Crystals that contain silver compared by Fermi velocity and Debye temperature

Using PBEsol in the unnamed code, we obtained the Fermi velocity and Debye temperature of 14 crystals that contain silver. The table shows them.

```
crystal    structure  mean Fermi velocity (×10⁵ m/s)  elastic Debye temperature (K)
AgPtBi2        P-3m1                             7.7                            162
ZrAlCuAg        P4mm                             4.4                            316
AgRu3     Cu3Au type                             3.5                            435
Ag2PtIr       P4/mmm                             3.6                            238
AgAuSn2        P-3m1                            10.5                            176
CuAgSn           R3m                             9.4                            199
CuAgGe2        P-3m1                             9.2                            247
AgPd          P4/mmm                             7.1                            282
AlCo2Ag       P4/mmm                             1.9                            409
NiAgRu2       I4/mmm                             3.5                            376
LuAg       CsCl type                             6.2                            219
TiAlAg2         P4mm                             3.9                            335
AgAuSn           R3m                             9.3                            158
AgRhIr2         P3m1                             4.6                            350
```

- A trend links the two properties. When the Fermi velocity is higher, the Debye temperature is usually lower.
- Compare AgRhIr2 with Ag2PtIr. The Fermi velocity of AgRhIr2 is higher, at 4.6 ×10⁵ m/s against 3.6 ×10⁵ m/s. But its Debye temperature is higher, at 350 K against 238 K.
- The Fermi velocity ranges from 1.9 ×10⁵ m/s for AlCo2Ag to 10.5 ×10⁵ m/s for AgAuSn2.